Below are Fermi velocity and lattice parameter a of 8 crystals of the Cu3Au type, calculated with r2SCAN+rVV10 using VASP. The mean atomic mass column is taken from the formula, not calculated.

| crystal | mean Fermi velocity (×10⁵ m/s) | a (Å) | mean atomic mass (u) |
|---|---|---|---|
| LuTl3 | 7.86 | 4.6639 | 197.0 |
| AgMo3 | 6.82 | 3.9699 | 98.9 |
| ScGa3 | 7.12 | 4.0582 | 63.5 |
| HfZn3 | 5.08 | 3.9801 | 93.7 |
| LaPd3 | 7.76 | 4.1848 | 114.5 |
| ZrZn3 | 4.56 | 4.0218 | 71.8 |
| LuPd3 | 4.47 | 4.0401 | 123.6 |
| TiZn3 | 3.78 | 3.8678 | 61.0 |

A higher Fermi velocity usually goes with a larger lattice parameter a. AgMo3 and LuPd3 go against this: AgMo3 has the higher Fermi velocity (6.82 ×10⁵ m/s vs 4.47 ×10⁵ m/s), yet its lattice parameter a is smaller (3.9699 Å vs 4.0401 Å). The Fermi velocity ranges from 3.78 ×10⁵ m/s for TiZn3 to 7.86 ×10⁵ m/s for LuTl3.